We list 9 point defects in crystals that contain silver in the table below. Each row shows the change in volume per atom, distance to the site's neighbours and substitution energy of one crystal. These values were computed with PET-MAD-S 1.6 in UPET.

| crystal | crystal structure | defect | change in volume (%) | mean distance to neighbours (Å) | substitution energy (eV) |
|---|---|---|---|---|---|
| Ag3AsO4 | P-43n | P-doped, cell of 32 atoms | -1.47 | 1.55 | -3.8 |
| AlAg | P2/m | Pd-doped, cell of 32 atoms | -0.55 | 2.85 | -0.7 |
| GaAg2 | P-62m | Cd-doped, cell of 27 atoms | 1.02 | 2.89 | -0.1 |
| Cu5AgSn2 | Pmm2 | In-doped, cell of 32 atoms | 1.88 | 2.93 | 0.3 |
| Ta2Al5Ag | P4/mmm | Pt-doped, cell of 32 atoms | 0.05 | 2.94 | -1.5 |
| InAg3 | Cu3Au type | Sn-doped, cell of 32 atoms | 0.37 | 2.98 | 0.3 |
| LiInAg2 | Heusler | Lu-doped, cell of 32 atoms | 2.17 | 3.04 | 0.0 |
| Mg2Ag | I4/mmm | In-doped, cell of 27 atoms | 0.44 | 3.17 | -0.1 |
| Ca4Ag2PbBi | R-3m | Pd-doped, cell of 32 atoms | -0.80 | 3.48 | -0.4 |

The table shows a tendency. The change in volume per atom mostly grows with the substitution energy. Sn-doped InAg3 and Cd-doped GaAg2 form an exception. Sn-doped InAg3 has the higher substitution energy of the two, with 0.3 eV against -0.1 eV. Its change in volume per atom, however, is smaller, with 0.37 % against 1.02 %.